Listed below are 6 crystals of space group P4/mmm that contain arsenic with their elastic constant C13 and band gap, all calculated in GPAW with PBEsol.

```
crystal    C13 (GPa)  band gap (eV)
KMg4As2P         8.1           1.06
RbMg4As2P        9.3           1.15
CsMg4As2P       11.1           1.19
CaYAsS          23.1           0.00
YAlAs2          31.9           0.00
ScAlAs2         39.8           0.00
```

The elastic constant C13 ranges from 8.1 GPa for KMg4As2P to 39.8 GPa for ScAlAs2. In most cases, a crystal with a higher elastic constant C13 has a smaller band gap. CsMg4As2P runs against this: its elastic constant C13 is higher than that of KMg4As2P (11.1 GPa against 8.1 GPa), yet its band gap is larger (1.19 eV against 1.06 eV). With one element replaced by the next in its group, the elastic constant C13 grows each time: KMg4As2P 8.1 GPa, RbMg4As2P 9.3 GPa, CsMg4As2P 11.1 GPa. For the 3 crystals that contain phosphorus, the mean elastic constant C13 comes to 9.5 GPa. For the others it comes to 31.6 GPa.